Densities of states near the Fermi level for a set of crystals that contain zinc

For this exercise we took 8 crystals that contain zinc and calculated their densities of states near the Fermi level with PBEsol+D3(BJ), using GPAW. The results are in the table. We did not relax the structures in this step. They had already been relaxed with PBEsol. Note for beginners: the mean atomic mass was obtained from the chemical formula alone, not from the calculations.

```
crystal,structure,mean atomic mass (u),DOS within 0.2 eV of the Fermi level (states/eV per atom)
ZnTe,rock salt,96.49,0.480
ZnAg2Ge,F-43m,88.44,0.392
ZnCd2Ge,F-43m,90.71,0.325
Zn2Al5Cu3,Cm,45.63,0.268
Zn3SbP,Pmm2,69.77,0.177
ZnSiAs2,R3m,60.83,0.158
ZnSiP2,R3m,38.85,0.145
Na2ZnGe,F-43m,46.00,0.074
```

The highest density of states near the Fermi level in the table belonged to ZnTe, with 0.480 states/eV per atom, and the lowest to Na2ZnGe, with 0.074 states/eV per atom. As a rule, a higher density of states near the Fermi level went along with a higher mean atomic mass in this table. The rule was a tendency, and it had exceptions. The trend breaks for Zn2Al5Cu3 and ZnSiAs2. Although the density of states near the Fermi level of Zn2Al5Cu3 is higher (0.268 states/eV per atom, compared with 0.158 states/eV per atom for ZnSiAs2), the mean atomic mass of Zn2Al5Cu3 is lower (45.63 u, compared with 60.83 u).